# Computed minimum optical phonon frequency, maximum zone-centre phonon frequency without LO shift and formation energy for a set of crystals that contain palladium

The table below lists the minimum optical phonon frequency, maximum zone-centre phonon frequency without LO shift and formation energy of 13 crystals that contain palladium, as calculated with PET-OMat-S in UPET. Mean atomic masses were derived from the formulas and are not outputs of the calculations.

\begin{tabular}{lrrrr}
\hline
crystal & min. optical phonon at Γ (cm⁻¹) & max. phonon at Γ, no LO shift (cm⁻¹) & formation energy (eV/atom) & mean atomic mass (u) \\
\hline
Fe3Pd (Fm-3m) & 194.38 & 221 & 0.087 & 68 \\
Co3Ni3Pd4 (Cm) & 81.00 & 268 & 0.045 & 78 \\
Au3Pd2Pt2Rh (P2/m) & 48.09 & 195 & 0.004 & 162 \\
Fe3CoNiPd (Amm2) & 154.48 & 277 & 0.000 & 65 \\
Mn2CoNi12Pd (I4/mmm) & 124.45 & 290 & -0.041 & 61 \\
PdMoGe2 (P2\_1) & 87.63 & 268 & -0.201 & 87 \\
CoPdGe2 (Pmn2\_1) & 86.60 & 270 & -0.285 & 78 \\
CoPdRuSi6 (I4mm) & 94.02 & 353 & -0.335 & 48 \\
NiPdIr2Ge4 (Pm) & 77.42 & 260 & -0.339 & 105 \\
CoNiPdIrSi8 (R3m) & 52.08 & 377 & -0.377 & 53 \\
Ni5Pd3Si2Ge2 (P3m1) & 49.27 & 349 & -0.379 & 68 \\
Al4AuPd (Cccm) & 54.70 & 294 & -0.392 & 69 \\
La2NiPdSi4 (Amm2) & 47.65 & 392 & -0.692 & 69 \\
\hline
\end{tabular}

The formation energies roughly run against the maximum zone-centre phonon frequencies without LO shift, with the lower formation energies found mostly among the crystals of higher maximum zone-centre phonon frequency without LO shift. Compare Fe3CoNiPd and NiPdIr2Ge4: the maximum zone-centre phonon frequency without LO shift is higher for Fe3CoNiPd (277 cm⁻¹ against 260 cm⁻¹), whereas the formation energy of Fe3CoNiPd is higher (0.000 eV/atom against -0.339 eV/atom). This does not follow the tendency. Mn2CoNi12Pd and CoPdGe2 likewise depart from the tendency. The maximum zone-centre phonon frequency without LO shift of Mn2CoNi12Pd is higher (290 cm⁻¹ versus 270 cm⁻¹), but its formation energy of -0.041 eV/atom is higher than the -0.285 eV/atom obtained for CoPdGe2. A comparison of Co3Ni3Pd4 and CoPdGe2 shows that a similar maximum zone-centre phonon frequency without LO shift (268 cm⁻¹, 270 cm⁻¹) does not imply a similar formation energy (0.045 eV/atom, -0.285 eV/atom). The lowest maximum zone-centre phonon frequency without LO shift was calculated for Au3Pd2Pt2Rh, 195 cm⁻¹, whereas La2NiPdSi4 reaches the highest maximum zone-centre phonon frequency without LO shift in the set, 392 cm⁻¹.